A table of mean nearest-neighbour distance, bulk modulus, Fermi velocity and density of states near the Fermi level for crystals with the rock-salt structure

Here we have calculated the mean nearest-neighbour distance, bulk modulus, Fermi velocity and density of states near the Fermi level for 9 crystals with the rock-salt structure, using WC as the method and GPAW 26.7.0 as the program, and collected the results in a table.

| crystal | mean nearest-neighbour distance (Å) | bulk modulus (GPa) | mean Fermi velocity (×10⁵ m/s) | DOS within 0.2 eV of the Fermi level (states/eV per atom) |
|---|---|---|---|---|
| TaC | 2.2250 | 343.04 | 9.5 | 0.3 |
| TaGe | 2.6059 | 164.72 | 5.9 | 0.6 |
| PtSe | 2.6141 | 150.40 | 11.0 | 0.5 |
| CdO | 2.3446 | 148.40 | 2.3 | 0.2 |
| PdSe | 2.6091 | 127.85 | 9.4 | 0.6 |
| CeS | 2.8096 | 97.31 | 1.1 | 2.9 |
| LaS | 2.9071 | 90.58 | 7.1 | 0.6 |
| InAs | 2.8254 | 73.19 | 8.7 | 0.6 |
| LaTe | 3.1975 | 62.52 | 6.5 | 0.7 |

If we sort the table by mean nearest-neighbour distance, LaTe comes out on top with 3.1975 Å, and TaC sits at the bottom with 2.2250 Å. There is a clear inverse trend between the bulk modulus and the mean nearest-neighbour distance. On the whole, the crystals with a higher bulk modulus show a smaller mean nearest-neighbour distance. The comparison of TaGe with CdO goes against the trend. Although TaGe has the higher bulk modulus of the two, 164.72 GPa rather than 148.40 GPa, its mean nearest-neighbour distance is larger: 2.6059 Å against 2.3446 Å.